# Crystals that contain strontium: shear modulus, bulk modulus and formation energy

For 7 crystals that contain strontium, the shear modulus, bulk modulus and formation energy were calculated with PET-MAD-S 1.6 using UPET, and the results are collected in the table below. It should be kept in mind that the mean atomic mass follows from the formula and is therefore not an outcome of the calculations.

\begin{tabular}{lrrrrr}
\hline
crystal & structure & shear modulus (GPa) & bulk modulus (GPa) & mean atomic mass (u) & formation energy (eV/atom) \\
\hline
Sr2PH & P4/mmm & 27.9 & 42 & 51.8 & -0.9810 \\
Ba3SrSi8 & R32 & 31.4 & 54 & 60.4 & -0.4320 \\
BaSrMg4As4 & P-3m1 & 36.4 & 47 & 62.2 & -1.1645 \\
Ba4SrAl9 & R3m & 29.8 & 39 & 62.8 & -0.2982 \\
BaSrGa8 & C2/m & 29.6 & 50 & 78.3 & -0.5057 \\
CsSr2AsI2 & P-6m2 & 8.0 & 21 & 106.1 & -1.6959 \\
BaSrIn6 & Fm-3m & 20.1 & 32 & 114.2 & -0.3702 \\
\hline
\end{tabular}

On the whole, the shear modulus is higher where the bulk modulus is higher. The tendency does not hold for Sr2PH and Ba4SrAl9. The bulk modulus is 42 GPa for Sr2PH and 39 GPa for Ba4SrAl9, but the shear modulus of Sr2PH, 27.9 GPa, is lower than the 29.8 GPa of Ba4SrAl9. Of the crystals in the table, BaSrMg4As4 has the highest shear modulus (36.4 GPa) and CsSr2AsI2 the lowest (8.0 GPa).